## On the electronic permittivity and lattice parameter a of crystals of space group F-43m that contain oxygen

The table lists the electronic permittivity and lattice parameter a of 18 crystals of space group F-43m that contain oxygen, calculated with PBEsol in VASP.

| crystal | electronic relative permittivity | a (Å) |
|---|---|---|
| HgSO4 | 2.33 | 8.414 |
| TiSnO4 | 2.59 | 8.607 |
| TiSiO4 | 2.60 | 7.908 |
| TiGeO4 | 2.64 | 8.160 |
| TiCO4 | 3.24 | 7.314 |
| Mg4HfSiO8 | 3.34 | 8.370 |
| Be4TeO7 | 3.39 | 7.605 |
| BaCaMgTeO6 | 3.92 | 7.960 |
| MgZnIn4O8 | 4.38 | 8.944 |
| BaSrNbAlO6 | 4.79 | 7.855 |
| BaNaCeAsO6 | 5.08 | 8.131 |
| TaPbSbO6 | 5.45 | 7.895 |
| BaSrZrTiO6 | 5.52 | 8.098 |
| BaLaPbPO6 | 5.76 | 8.136 |
| KLiTaNbO6 | 5.84 | 7.918 |
| BaNaRePbO6 | 5.93 | 8.207 |
| SrZrTiPbO6 | 6.49 | 8.041 |
| SrZrTiSnO6 | 6.92 | 8.024 |

The highest electronic permittivity in the table belongs to SrZrTiSnO6, the lowest electronic permittivity to HgSO4. The lattice parameter a does not follow the electronic permittivity in any recognisable way within this table.